Calculated mean nearest-neighbour distance, surface energy and work function of films with (11-20) faces that contain aluminium

For 9 films with (11-20) faces that contain aluminium, we calculated mean nearest-neighbour distance, surface energy and work function with LDA in CP2K. The results are in the table.

| crystal | crystal structure | film | mean nearest-neighbour distance (Å) | surface energy (J/m²) | work function (eV) |
|---|---|---|---|---|---|
| AlBSb2(11-20) | R3m | 6.1 Å | 2.2283 | 0.57 | 4.2 |
| Al2In(11-20) | CdI2 type | 7.5 Å | 2.7821 | 0.62 | 4.0 |
| AlCu(11-20) | R-3m | 5.5 Å | 2.4448 | 1.42 | 4.2 |
| AlNi(11-20) | R-3m | 4.1 Å | 2.3973 | 2.20 | 4.4 |
| Al(11-20) | hcp | 9.9 Å | 2.7210 | 1.13 | 4.1 |
| Al2Ni(11-20) | P-3m1 | 11.1 Å | 2.3678 | 1.69 | 4.3 |
| Al2GaNi2(11-20) | P3m1 | 8.0 Å | 2.3573 | 1.90 | 4.8 |
| Al2CS(11-20) | R3m | 5.2 Å | 1.9678 | 1.60 | 4.4 |
| LaAl2Ge2(11-20) | P-3m1 | 6.4 Å | 2.6084 | 1.07 | 3.8 |

Of all crystals here, Al2GaNi2(11-20) has the largest work function (4.8 eV) and LaAl2Ge2(11-20) the smallest work function (3.8 eV). The work function and the surface energy mostly go together: a larger work function usually means a higher surface energy. AlBSb2(11-20) is an exception. Its work function is larger than that of LaAl2Ge2(11-20) (4.2 eV against 3.8 eV), but its surface energy is lower (0.57 J/m² against 1.07 J/m²). For the 3 crystals that contain nickel, the work function averages 4.5 eV. The remaining crystals average 4.1 eV.